Computed maximum atomic spin moment and maximum gap near the Fermi level for point defects in crystals that contain oxygen

Below are 7 point defects in crystals that contain oxygen. Their maximum atomic spin moment and maximum gap near the Fermi level were calculated with DD-PBE0. The program was the unnamed code. Structure relaxation was done separately, with HSE06.

```
crystal,crystal structure,defect,max. spin moment of an atom (μB),max. gap near the Fermi level (eV)
TiBi2O5,Cmc2_1,"P-doped, cell of 32 atoms",0.470,1.91
Ba2LaTaO6,R-3,"N-doped, cell of 30 atoms",0.698,2.59
Nb2O5,C2/c,"H-doped, cell of 28 atoms",0.394,2.62
Y2O3,P-3m1,"P-doped, cell of 45 atoms",0.576,2.67
Al4Bi2O9,Pbam,"Ge-doped, cell of 30 atoms",0.179,2.77
SnO2,P4_2/mnm,"Ru-doped, cell of 24 atoms",1.365,3.17
HfSiO4,I4_1/amd,"Ir-doped, cell of 48 atoms",0.474,3.38
```

No crystal in the table has a maximum gap near the Fermi level above that of Ir-doped HfSiO4, which is 3.38 eV. No crystal has one below that of P-doped TiBi2O5, which is 1.91 eV. There is no clear link between the maximum gap near the Fermi level and the maximum atomic spin moment in this set.